I ran PBEsol calculations in VASP for 6 crystals that contain oxygen, and the table collects their birefringence, Debye temperature and mean nearest-neighbour distance.

```
crystal    structure  birefringence, extraordinary less ordinary index  elastic Debye temperature (K)  mean nearest-neighbour distance (Å)
HfGeO4      I4_1/amd                                            0.1255                         513.01                                1.808
Sr6HfO8        Fm-3m                                            0.0000                         424.58                                2.331
BaCaTi2O6      Fm-3m                                            0.0000                         684.50                                2.122
RbLiTa2O6      Fm-3m                                            0.0000                         583.97                                2.156
Ca3ZnO4        Pm-3m                                            0.0000                         624.90                                2.334
CaAlAsO       P6_3mc                                           -0.4650                         433.85                                2.078
```

Birefringence does not follow mean nearest-neighbour distance in any obvious way in these data. The largest mean nearest-neighbour distance in the table belongs to Ca3ZnO4 (2.334 Å), the smallest to HfGeO4 (1.808 Å).